Results for crystals of space group R3m: elastic constant C44, Poisson's ratio, volume per atom and formation energy

Below are elastic constant C44, Poisson's ratio, volume per atom and formation energy for 12 crystals of space group R3m. All numbers come from our own PET-MAD-S 1.6 calculations in UPET.

\begin{tabular}{lrrrr}
\hline
crystal & C44 (GPa) & Poisson's ratio & volume per atom (Å³) & formation energy (eV/atom) \\
\hline
Si2GeSn2 & 27.2 & 0.28 & 26.5 & 0.1327 \\
MgSnTeC & 12.7 & 0.28 & 24.7 & 0.4585 \\
Al3GaInAs5 & 32.2 & 0.26 & 24.0 & -0.5160 \\
InCuSeS & 10.7 & 0.34 & 22.6 & -0.5548 \\
ZnSiAsP & 40.1 & 0.27 & 20.4 & -0.1814 \\
ScInN2 & 39.1 & 0.34 & 15.1 & -0.9864 \\
NbVSiC & 106.6 & 0.29 & 12.8 & -0.4923 \\
Zr2Si3C5 & 24.6 & 0.33 & 12.8 & -0.0893 \\
TiTa3C3 & 112.6 & 0.26 & 12.0 & -0.7951 \\
NbSi3C4 & 87.9 & 0.24 & 11.3 & -0.1608 \\
ZrTa4W3C8 & 192.2 & 0.28 & 11.0 & -0.4122 \\
Ti3Nb2V2N7 & 177.4 & 0.30 & 9.6 & -1.5183 \\
\hline
\end{tabular}

For the elastic constant C44, ZrTa4W3C8 leads the table with 192.2 GPa, and InCuSeS comes last with 10.7 GPa. We see a general tendency for a larger volume per atom to go with a lower elastic constant C44. Si2GeSn2 and InCuSeS do not fit the tendency. With the larger volume per atom (26.5 Å³ against 22.6 Å³), Si2GeSn2 still has the higher elastic constant C44 (27.2 GPa against 10.7 GPa). The 3 crystals that contain niobium have a mean elastic constant C44 of 124.0 GPa. The others average 54.6 GPa.